We start from 9 crystals that contain gallium. For each of them the table gives the mean nearest-neighbour distance, band gap and density, calculated at the LDA level with CP2K 2026.2. Band gaps from LDA tend to come out smaller than measured values.

| crystal | mean nearest-neighbour distance (Å) | band gap (eV) | density (g/cm³) |
|---|---|---|---|
| Ga2In2SbP3 (Cmm2) | 2.449 | 0.000 | 5.01 |
| GaSb2As3 (P3m1) | 2.565 | 0.000 | 5.29 |
| Ga2InSbAsP (Cm) | 2.434 | 0.177 | 5.38 |
| AlGaIn2Sb4 (I-42m) | 2.682 | 0.179 | 5.48 |
| Y2Ga5N7 (R-3m) | 2.174 | 0.799 | 6.98 |
| Ga2PBr (R3m) | 2.460 | 1.050 | 4.18 |
| GaAg2BS4 (I-4) | 2.106 | 1.515 | 4.94 |
| LaAlGa2O6 (R3) | 1.965 | 3.067 | 6.28 |
| ScAl2GaN4 (P-42m) | 1.921 | 3.092 | 4.12 |

If we take only the 4 crystals that contain antimony, we find a mean band gap of 0.089 eV, compared with 1.905 eV for all others. Crystals with a larger mean nearest-neighbour distance mostly have a smaller band gap, although this is a tendency rather than a strict rule. The tendency does not hold for AlGaIn2Sb4 and Ga2In2SbP3. The mean nearest-neighbour distance of AlGaIn2Sb4 is larger, 2.682 Å against 2.449 Å, but its band gap, 0.179 eV, is larger than that of Ga2In2SbP3, 0.000 eV.